Calculated elastic constant C11, Young's modulus and volume per atom are given for 10 crystals of three elements, using PBEsol as implemented in VASP.

\begin{tabular}{lrrr}
\hline
crystal & C11 (GPa) & Young's modulus (GPa) & volume per atom (Å³) \\
\hline
HfNb3B8 (P6/mmm) & 620 & 543.5 & 9.241 \\
Si7SnC8 (F-43m) & 356 & 387.6 & 10.985 \\
AlGaO3 (cubic perovskite) & 294 & 191.7 & 9.610 \\
ZrGeO4 (P-42\_1m) & 270 & 275.0 & 11.058 \\
ScAgO2 (R-3m) & 210 & 108.1 & 13.575 \\
InCuAu2 (P4/mmm) & 168 & 74.1 & 16.582 \\
Si7Ge8Sn (P-4m2) & 156 & 128.9 & 22.037 \\
Ge4Te3S (R3m) & 92 & 71.2 & 25.200 \\
LaAlHg2 (Heusler) & 83 & 20.7 & 23.585 \\
CdHg4Te5 (I-4m2) & 65 & 37.8 & 34.556 \\
\hline
\end{tabular}

Across the set, volume per atom spans 9.241 Å³ (HfNb3B8) to 34.556 Å³ (CdHg4Te5). Where the volume per atom is larger, the elastic constant C11 is usually lower. For Si7SnC8 and AlGaO3, the trend is reversed: 10.985 Å³ against 9.610 Å³ in volume per atom, but 356 GPa against 294 GPa in elastic constant C11, so the elastic constant C11 of Si7SnC8 is higher. The 3 crystals that contain oxygen have a mean volume per atom of 11.414 Å³, the others 20.312 Å³.